**Crystals that contain mercury: band gaps**

Calculated band gaps of 16 crystals that contain mercury (HSE06@PBE, GPAW). Geometries come from a prior relaxation with PBEsol. The mean atomic mass requires no calculation, only the formula.

| crystal | band gap (eV) | mean atomic mass (u) |
|---|---|---|
| AlGaHgS4 (I-4) | 2.88 | 60.8 |
| MgZnCdHgS4 (P3) | 2.13 | 66.4 |
| BeHgS2 (P-4m2) | 2.16 | 68.4 |
| Zn2HgS3 (P3m1) | 1.73 | 71.3 |
| Zn2CdHgS4 (Pm) | 1.86 | 71.5 |
| Zn4HgSe2S3 (Cm) | 1.12 | 71.6 |
| K4HgAs2 (R-3m) | 1.35 | 72.4 |
| Cd5HgS6 (P3m1) | 1.62 | 79.6 |
| Cd4HgS5 (Imm2) | 1.66 | 81.1 |
| MgHg2S3 (I-4m2) | 1.46 | 86.9 |
| Ba2CdHgS4 (Pmn2_1) | 2.40 | 89.5 |
| Cd2HgSe2S (Imm2) | 1.00 | 102.6 |
| MgCd2HgTe4 (Cm) | 1.46 | 120.0 |
| ZnHgSnTe3 (Imm2) | 0.57 | 127.9 |
| HgSe (P3_121) | 1.02 | 139.8 |
| Hg3PbTe2Se2 (Cm) | 0.79 | 152.8 |

A larger band gap tends to go with a lower mean atomic mass, with some exceptions. Ba2CdHgS4 is an exception: its band gap is larger than that of Zn4HgSe2S3 (2.40 eV against 1.12 eV), yet its mean atomic mass is higher (89.5 u against 71.6 u). The 4 crystals that contain selenium have a mean band gap of 0.98 eV, the others one of 1.77 eV.